## Table of band gap and ionisation energy for films that contain zinc

This table collects calculated band gap and ionisation energy for 12 films that contain zinc. The method throughout is PBE+D3, and the program is SIESTA. Before these calculations, the structures had been relaxed with another method, PBEsol.

```
crystal           crystal structure    film  band gap (eV)  ionisation energy (eV)
ZnCdNCl(11-20)                  R3m   6.9 Å          1.212                   4.729
Zn5Se2S3(11-20)                 R3m   3.9 Å          3.368                   6.093
MgZn3HgS5(11-20)                R3m   7.8 Å          2.270                   5.937
MgZn3SeS3(010)                   Cm   7.8 Å          3.009                   6.214
ZnSnO3(0001)                    R-3  14.0 Å          1.977                   6.753
Zn5Te4Se(100)                  Imm2   6.4 Å          1.879                   5.188
ZnGeN2(11-20)                   R3m   6.4 Å          0.851                   5.510
MgZnO2(110)                  P4/mmm   4.2 Å          1.551                   4.554
ZnSnSb2(110)                  I-42d   4.4 Å          0.582                   4.698
ZnHgTeSe(11-20)                P3m1   8.6 Å          1.419                   5.445
Zn2TeSe(11-20)                  R3m   6.2 Å          1.963                   5.305
MgZn2Cd2Te5(010)               Imm2   6.7 Å          1.795                   5.053
```

- Of the crystals listed, ZnSnO3(0001) has the highest ionisation energy, at 6.753 eV, and MgZnO2(110) has the lowest ionisation energy, at 4.554 eV.
- Broadly, the band gap follows the ionisation energy: a higher ionisation energy mostly goes with a larger band gap.
- One exception is ZnGeN2(11-20). Its ionisation energy is higher than that of MgZn2Cd2Te5(010) (5.510 eV against 5.053 eV), yet its band gap is smaller (0.851 eV against 1.795 eV).
- The 3 crystals that contain sulfur have a mean ionisation energy of 6.081 eV. For the others the mean is 5.248 eV.